Crystals of space group R-3: shear modulus and mean nearest-neighbour distance

The entries in the table are the shear modulus and mean nearest-neighbour distance of 8 crystals of space group R-3, computed with r2SCAN in VASP. The mean atomic mass is simply obtained from the formula, whereas the other values come from the calculations.

| crystal | mean atomic mass (u) | shear modulus (GPa) | mean nearest-neighbour distance (Å) |
|---|---|---|---|
| BaSnO3 | 60.81 | 40.0 | 2.18 |
| Si | 28.09 | 73.2 | 2.35 |
| YScO3 | 36.37 | 73.2 | 2.12 |
| CaSnO3 | 41.36 | 61.7 | 2.11 |
| Te | 127.60 | 10.3 | 2.84 |
| C | 12.01 | 498.2 | 1.49 |
| KTaO3 | 53.61 | 37.0 | 2.08 |
| SnPbO3 | 74.78 | 23.0 | 2.11 |

The highest shear modulus in the table belongs to C (498.2 GPa), the lowest to Te (10.3 GPa). Crystals with a higher shear modulus tend to have a lower mean atomic mass, although the trend is not without exceptions.

BaSnO3 and KTaO3 show that the rule can fail. The shear modulus is higher for BaSnO3 (40.0 GPa) than for KTaO3 (37.0 GPa), whereas the mean atomic mass is higher for BaSnO3 (60.81 u) than for KTaO3 (53.61 u). The 5 crystals that contain oxygen have a mean shear modulus of 47.0 GPa, compared with 193.9 GPa for the rest.